We calculated the formation energy, density and mean nearest-neighbour distance of 16 crystals that contain silicon with r2SCAN as implemented in the unnamed code, and the table that follows reports the values obtained. No calculation was needed for the mean atomic mass, which is obtained directly from the chemical formula.

| crystal | structure | formation energy (eV/atom) | density (g/cm³) | mean atomic mass (u) | mean nearest-neighbour distance (Å) |
|---|---|---|---|---|---|
| Ti2NiIrSi2 | P2_1/m | -0.9483 | 8.12 | 67.14 | 2.4181 |
| ZrHfSi2 | P2_1/m | -0.9214 | 7.83 | 81.47 | 2.5885 |
| TiNiSi | Pnma | -0.8723 | 5.75 | 44.88 | 2.3842 |
| Ti2RuSi2 | P4/mbm | -0.8351 | 5.79 | 50.59 | 2.4533 |
| TiTaSi4 | F222 | -0.4969 | 6.65 | 56.86 | 2.5325 |
| Ti2SiGe | Pmmm | -0.4929 | 5.36 | 49.11 | 2.6273 |
| TiPdSi2 | Pmc2_1 | -0.4772 | 5.92 | 52.61 | 2.4451 |
| HfTi2VSi4 | Pmm2 | -0.4435 | 5.99 | 54.69 | 2.5579 |
| W3MoSi8 | Cmmm | -0.3519 | 9.00 | 72.68 | 2.5862 |
| Ru8SiGe7 | R3 | -0.3097 | 9.87 | 84.07 | 2.4375 |
| LiCo2Si | Heusler | -0.3085 | 6.42 | 38.22 | 2.3420 |
| FeCoSi4 | Imma | -0.2417 | 4.98 | 37.85 | 2.3062 |
| Si5Ge3 | R3m | 0.0096 | 3.54 | 44.79 | 2.3736 |
| SiC | R-3m | 0.0265 | 3.04 | 20.05 | 1.7600 |
| SiSn11 | Cm | 0.0441 | 5.44 | 111.16 | 2.7628 |
| Cd3SiS | P3m1 | 0.0563 | 6.11 | 79.47 | 2.7522 |

Of all the crystals listed, Ru8SiGe7 shows the highest density (9.87 g/cm³) and SiC the lowest (3.04 g/cm³). As a rule, though not without exceptions, the crystals with a higher mean atomic mass are also those with a higher density. Not all crystals follow the trend, as SiSn11 and TiTaSi4 show. The mean atomic mass is higher for SiSn11 (111.16 u versus 56.86 u), but the density of SiSn11, 5.44 g/cm³, is lower than that of TiTaSi4, 6.65 g/cm³. Even with its heavier atoms, SiSn11 ends up less dense than TiTaSi4. The volume per atom of SiSn11 is 33.94 Å³, compared with 14.20 Å³ for TiTaSi4, and as density equals mean atomic mass divided by volume per atom, this explains the difference.